### Computed volume per atom, density and Fermi velocity across crystals of two elements

The table below lists the volume per atom, density and Fermi velocity of 8 crystals of two elements, all calculated with PBE+D3(BJ) in Quantum ESPRESSO.

| crystal | volume per atom (Å³) | density (g/cm³) | mean Fermi velocity (×10⁵ m/s) |
|---|---|---|---|
| MgSe2 (I4/mmm) | 20.841 | 4.8 | 4.450 |
| SiC (WC type) | 8.837 | 3.8 | 10.706 |
| AuO2 (fluorite) | 11.478 | 11.0 | 3.225 |
| SrSi (Cmcm) | 26.637 | 3.6 | 3.563 |
| GaSe (P6_3/mmc) | 24.547 | 5.0 | 6.074 |
| In2Au (antifluorite) | 23.649 | 10.0 | 11.367 |
| GaN (WC type) | 10.058 | 6.9 | 4.886 |
| CuSe (P4/nmm) | 17.829 | 6.6 | 4.789 |

Sorting by volume per atom leaves the Fermi velocity without a clear pattern. In2Au stands out with the highest Fermi velocity in the table (11.367 ×10⁵ m/s), and AuO2 has the lowest Fermi velocity (3.225 ×10⁵ m/s).